## Distance to the site's neighbours and change in volume per atom of point defects in crystals that contain silicon

For 12 point defects in crystals that contain silicon, the distance to the site's neighbours and change in volume per atom were calculated with MACE-MPA-0 in MACE and collected in the table below.

```
crystal    crystal structure                      defect  mean distance to neighbours (Å)  change in volume (%)
Si2GeN4                I-42d  Sb-doped, cell of 28 atoms                            2.018                 4.989
Si                      Cmcm  Se-doped, cell of 36 atoms                            2.511                 0.475
CoSi                   P2_13  Pd-doped, cell of 32 atoms                            2.595                 1.779
Si4GeC3                   Cm                    16.7% As                            2.332                 8.070
Si3GeO8                  R-3  Al-doped, cell of 24 atoms                            1.939                 1.633
Si3N4                 P6_3/m                     12.5% C                            1.776                 2.219
Si2Ge3Sn                P3m1   B-doped, cell of 36 atoms                            2.190                −2.079
SiC                      R3m                     4.76% B                            1.924                 0.823
RuSi                   P2_13  Ir-doped, cell of 32 atoms                            2.717                 0.106
NbSi6C7                  R3m                     16.7% P                            1.877                −1.562
SiGe4Sn3                P3m1                    6.25% Sb                            2.684                 1.213
ZrHfSi2O8              I-4m2  Ge-doped, cell of 36 atoms                            1.744                 1.331
```

The largest change in volume per atom in the table belonged to Si4GeC3 with 16.7% As (8.070 %), the smallest to B-doped Si2Ge3Sn (−2.079 %). The table showed no evident trend linking the change in volume per atom to the distance to the site's neighbours.